### Elastic constant C11 and volume per atom of crystals that contain silicon

Calculated elastic constant C11 and volume per atom are tabulated for 9 crystals that contain silicon. Calculations were done with PBEsol in VASP. No calculation was needed for the mean atomic mass, which follows directly from the formula.

| crystal | structure | mean atomic mass (u) | C11 (GPa) | volume per atom (Å³) |
|---|---|---|---|---|
| CoSi | P2_13 | 44 | 408.08 | 10.548 |
| ZrSiCN | P4/mmm | 36 | 603.89 | 11.005 |
| Co3IrSi3Ge | R3 | 66 | 357.65 | 11.620 |
| Si2SnC3 | P6_3mc | 35 | 376.09 | 12.122 |
| Ti2TaSi2 | P4/mbm | 67 | 375.21 | 14.944 |
| BSi2As | I-42d | 35 | 197.46 | 16.159 |
| CaSi2 | P6/mmm | 32 | 86.96 | 19.797 |
| BaSi2 | P4_132 | 64 | 89.37 | 24.667 |
| Ag2HgSiTe4 | I-42m | 119 | 61.00 | 30.603 |

A tendency is seen: as the elastic constant C11 rises, the volume per atom mostly falls. The trend is not followed by ZrSiCN and CoSi. The elastic constant C11 of ZrSiCN is higher (603.89 GPa, against 408.08 GPa for CoSi), while the volume per atom of ZrSiCN, at 11.005 Å³, is larger than the 10.548 Å³ of CoSi. Of all entries, ZrSiCN has the highest elastic constant C11 (603.89 GPa) and Ag2HgSiTe4 the lowest (61.00 GPa).